**The mean nearest-neighbour distance and surface energy of films with (101) faces**

Calculations with PET-OMAD-S in UPET 0.3.1 give the mean nearest-neighbour distance and surface energy of the 14 films with (101) faces listed below.

```
crystal        crystal structure    film  mean nearest-neighbour distance (Å)  surface energy (J/m²)
PdPt(101)                 P4/mmm  13.5 Å                               2.7272                   1.62
CoNiSi4(101)              P4/mmm  12.4 Å                               2.2843                   1.49
AlPt3(101)                I4/mcm   8.9 Å                               2.6788                   1.67
CuO(101)                P4_2/mmc   7.6 Å                               1.8481                   0.71
Al2Cu(101)                I4/mcm   5.7 Å                               2.4716                   1.24
Ta2Be(101)                I4/mcm   3.8 Å                               2.3748                   2.91
CaWO4(101)                I4_1/a  14.2 Å                               1.8860                   0.61
Ti5AlSb2(101)             I4/mcm   6.9 Å                               2.7006                   1.68
Sn(101)                 I4_1/amd   5.7 Å                               2.9343                   0.34
NiO(101)                P4_2/mmc  12.1 Å                               1.8341                   1.18
TlS(101)                  I4/mcm  10.2 Å                               2.6078                   0.32
CoIrSi4(101)              P4/mmm   6.4 Å                               2.2928                   1.31
RhPb2(101)                I4/mcm  11.0 Å                               2.7793                   0.66
HfO2(101)               P4_2/nmc  11.7 Å                               2.0507                   1.23
```

Knowing the mean nearest-neighbour distance of a crystal here says little about its surface energy.